**Crystals of space group P-3m1 that contain selenium: band gap, volume per atom and density**

PBE calculations in the unnamed code gave the band gap, volume per atom and density listed here for 7 crystals of space group P-3m1 that contain selenium.

| crystal | band gap (eV) | volume per atom (Å³) | density (g/cm³) |
|---|---|---|---|
| Zr2TeSe | 0.00 | 22.4 | 7.206 |
| V2MoSe6 | 0.00 | 22.7 | 5.461 |
| MgCd2Se3 | 0.19 | 22.7 | 5.915 |
| ZrWSe3 | 0.00 | 24.5 | 6.933 |
| GaSe4 | 0.42 | 27.5 | 4.655 |
| Zn3Se2 | 1.05 | 28.7 | 4.101 |
| Sb2Se3 | 0.43 | 30.3 | 5.264 |

Broadly, density and band gap run opposite, so a higher density usually means a smaller band gap. MgCd2Se3 goes against this: its density is higher than that of V2MoSe6 (5.915 g/cm³ against 5.461 g/cm³), yet its band gap is larger (0.19 eV against 0.00 eV).

PBE usually gives band gaps smaller than those measured. Measured volumes are usually slightly smaller than those from PBE, so its densities are slightly too low.